Values of band gaps for 12 crystals of space group I-4 follow. They were calculated with PBEsol in SIESTA 5.4.2. Geometries come from a prior relaxation with PBE. The formula alone gives the mean atomic mass. It is not a calculated result.

| crystal | mean atomic mass (u) | band gap (eV) |
|---|---|---|
| SiGe4SnN8 | 39 | 1.383 |
| ZrWS4 | 67 | 0.000 |
| ZrHfGe2O8 | 45 | 3.678 |
| GaAuGeTe4 | 121 | 0.202 |
| GaPO4 | 27 | 4.652 |
| Si5GeN8 | 23 | 3.424 |
| AlGa4P5 | 46 | 1.572 |
| HfSnTe4 | 135 | 0.247 |
| MnGaCu2Se4 | 71 | 0.000 |
| HfSi5N8 | 31 | 3.251 |
| TiSi5N8 | 21 | 2.633 |
| ZrSi5N8 | 25 | 3.160 |

With only one element changing down its group, the band gap increases throughout: TiSi5N8 2.633 eV, ZrSi5N8 3.160 eV, HfSi5N8 3.251 eV. As the band gap rises, the mean atomic mass mostly falls. The trend does not hold for ZrHfGe2O8 and TiSi5N8. ZrHfGe2O8 has the larger band gap, 3.678 eV against 2.633 eV, but its mean atomic mass is higher, 45 u against 21 u.